## Densities of states near the Fermi level of crystals that contain titanium

The table lists the densities of states near the Fermi level of 9 crystals that contain titanium, calculated with LDA in Elk 10.4.9. The calculations start from structures already relaxed with PBEsol. The formula alone fixes the mean atomic mass, so it is not a calculated result.

```
crystal   structure  DOS within 0.2 eV of the Fermi level (states/eV per atom)  mean atomic mass (u)
TiIr2W       P4/mmm                                                       0.84                   154
TiRh2W       P4/mmm                                                       0.88                   109
TiVC2          Pmmm                                                       0.55                    31
Ti2TaAl3       Pmmm                                                       0.66                    60
TiNi2Pt     Heusler                                                       0.72                    90
TiVSi2         Pmmm                                                       0.70                    39
HfTiCN       P4/mmm                                                       0.29                    63
ZrTi2N3       P-3m1                                                       0.36                    38
TiVGe2         Pmmm                                                       0.73                    61
```

The density of states near the Fermi level ranges from 0.29 states/eV per atom for HfTiCN to 0.88 states/eV per atom for TiRh2W. Crystals with a higher density of states near the Fermi level mostly have a higher mean atomic mass as well. TiVSi2 and HfTiCN go against this tendency: TiVSi2 has the higher density of states near the Fermi level (0.70 states/eV per atom against 0.29 states/eV per atom), yet its mean atomic mass is lower (39 u against 63 u). Along TiVC2 0.55 states/eV per atom, TiVSi2 0.70 states/eV per atom, TiVGe2 0.73 states/eV per atom, one element descends its group and the density of states near the Fermi level rises step by step.